Results for single layers: electron affinity, ionisation energy and band gap

For 12 single layers, we calculated the electron affinity, ionisation energy and band gap with PBE+D3, using GPAW. The results are collected in the table. Before these calculations, the structures had been relaxed with another method, PBE+D3(BJ).

| crystal | electron affinity (eV) | ionisation energy (eV) | band gap (eV) |
|---|---|---|---|
| MgZnH4O4 | 1.39 | 3.9 | 2.50 |
| CuTe2Cl | 4.00 | 4.7 | 0.69 |
| As2Te3 | 4.05 | 4.7 | 0.65 |
| As2Se3 | 4.10 | 4.9 | 0.81 |
| Sb2Se3 | 4.11 | 5.0 | 0.85 |
| CuAgI2 | 3.24 | 5.0 | 1.75 |
| GaSe | 3.52 | 5.6 | 2.08 |
| GaIn2Se3 | 4.00 | 5.6 | 1.62 |
| Bi2Se3 | 4.99 | 5.9 | 0.93 |
| BiSbI6 | 3.90 | 6.2 | 2.31 |
| SnS2 | 5.18 | 6.8 | 1.58 |
| MgZnCl4 | 3.32 | 7.9 | 4.58 |

In most cases, the crystals whose band gap is larger are those whose electron affinity is smaller. Not every pair fits. Take SnS2 (band gap 1.58 eV, electron affinity 5.18 eV) and CuTe2Cl (band gap 0.69 eV, electron affinity 4.00 eV): SnS2 has the larger band gap, yet its electron affinity is larger. A further exception appears when Bi2Se3 is compared with As2Te3. The band gap of Bi2Se3 is larger, at 0.93 eV versus 0.65 eV, while the electron affinity of Bi2Se3 is larger, at 4.99 eV versus 4.05 eV. The largest electron affinity in the table belongs to SnS2 and the smallest electron affinity to MgZnH4O4.